Crystals of space group Fm-3m that contain oxygen: effective electron mass, lattice parameter a and density

The following table gathers the effective electron mass, lattice parameter a and density of 7 crystals of space group Fm-3m that contain oxygen. All values come from calculations with PBE, carried out in GPAW.

| crystal | electron mass (mₑ) | a (Å) | density (g/cm³) |
|---|---|---|---|
| Sr2ZnMoO6 | 1.59 | 8.0069 | 5.6 |
| MgPb2TeO6 | 0.46 | 8.0596 | 8.4 |
| Ba2MgTeO6 | 0.33 | 8.2164 | 6.3 |
| ScPb2BiO6 | 0.44 | 8.3453 | 8.7 |
| TaTlPb2O6 | 0.28 | 8.4098 | 10.0 |
| Ba2HfPbO6 | 0.31 | 8.5366 | 8.1 |
| TaSn2BiO6 | 0.31 | 8.5710 | 7.6 |

Of the crystals in the table, Sr2ZnMoO6 has the largest effective electron mass, 1.59 mₑ, and TaTlPb2O6 the smallest, 0.28 mₑ. We can see a general tendency here: where the effective electron mass is larger, the lattice parameter a is mostly smaller. Looking closely, TaSn2BiO6 and TaTlPb2O6 do not fit the pattern. The effective electron mass is 0.31 mₑ for TaSn2BiO6 and 0.28 mₑ for TaTlPb2O6, while the lattice parameter a is 8.5710 Å for TaSn2BiO6 and 8.4098 Å for TaTlPb2O6, so the lattice parameter a of TaSn2BiO6 is larger. We should keep in mind that such calculations say nothing about whether every one of these crystals can be made. Some of them are known only on paper.